For 12 crystals of two elements, the formation energy, density, shear modulus and longitudinal speed of sound were calculated with SevenNet-l3i5+D3(BJ), using SevenNet 0.13.0, and are collected in the following table.

```
crystal    structure  formation energy (eV/atom)  density (g/cm³)  shear modulus (GPa)  longitudinal speed of sound (km/s)
Sc2Te3          R-3m                     -1.2134              5.6                   17                               3.032
Sb2Te3          R-3m                     -0.1431              6.6                   17                               3.062
SrTe       rock salt                     -1.7746              4.9                   16                               3.471
CdS         wurtzite                     -0.6798              4.7                   13                               3.981
Mg3Sb2         P-3m1                     -0.3387              4.1                   14                               4.019
HfO2          P2_1/c                     -3.6256             10.1                   95                               5.540
ZnO         wurtzite                     -1.4497              5.6                   37                               5.805
ZnO      zinc blende                     -1.4449              5.6                   37                               5.870
HfO2          Pca2_1                     -3.6067             10.5                  109                               5.871
ZnO        rock salt                     -1.3542              6.8                   66                               6.277
ZrO2        P4_2/nmc                     -3.3781              5.9                   62                               6.537
SiO2          rutile                     -2.7297              4.2                  179                              11.195
```

Where the shear modulus is higher, the longitudinal speed of sound is mostly higher too. Against this tendency, Sc2Te3 has a higher shear modulus than CdS (17 GPa against 13 GPa) and still a lower longitudinal speed of sound (3.032 km/s against 3.981 km/s).